### Computed formation energy, density of states near the Fermi level and volume per atom for a set of crystals of space group Pmm2

We calculated the formation energy, density of states near the Fermi level and volume per atom of 10 crystals of space group Pmm2 at the vdW-DF-cx level with SIESTA. The values are listed in the table below.

| crystal | formation energy (eV/atom) | DOS within 0.2 eV of the Fermi level (states/eV per atom) | volume per atom (Å³) |
|---|---|---|---|
| NbPtIrW5 | −0.0645 | 1.043 | 15.8 |
| HfSiSnC | 0.4133 | 0.721 | 18.3 |
| TiNbN2 | −1.6913 | 0.612 | 10.2 |
| Ti2VMoSi4 | −0.4336 | 0.607 | 14.3 |
| ZnCu3O4 | −0.7523 | 0.599 | 10.7 |
| Ti2NbMoSi4 | −0.4394 | 0.492 | 14.9 |
| Ti2TaMoSi4 | −0.4209 | 0.436 | 15.0 |
| AlCu6Sn | −0.0781 | 0.281 | 13.2 |
| AlCu6Ge | −0.1001 | 0.278 | 12.3 |
| CuAg5Sn2 | 0.0085 | 0.278 | 17.8 |

The density of states near the Fermi level falls steadily on going down the group in the series Ti2VMoSi4 0.607 states/eV per atom, Ti2NbMoSi4 0.492 states/eV per atom, Ti2TaMoSi4 0.436 states/eV per atom. The data do not reveal any clear connection between the density of states near the Fermi level and the volume per atom. Taking the 4 entries that contain copper separately, we obtain a mean density of states near the Fermi level of 0.359 states/eV per atom, against 0.652 states/eV per atom for the rest of the table.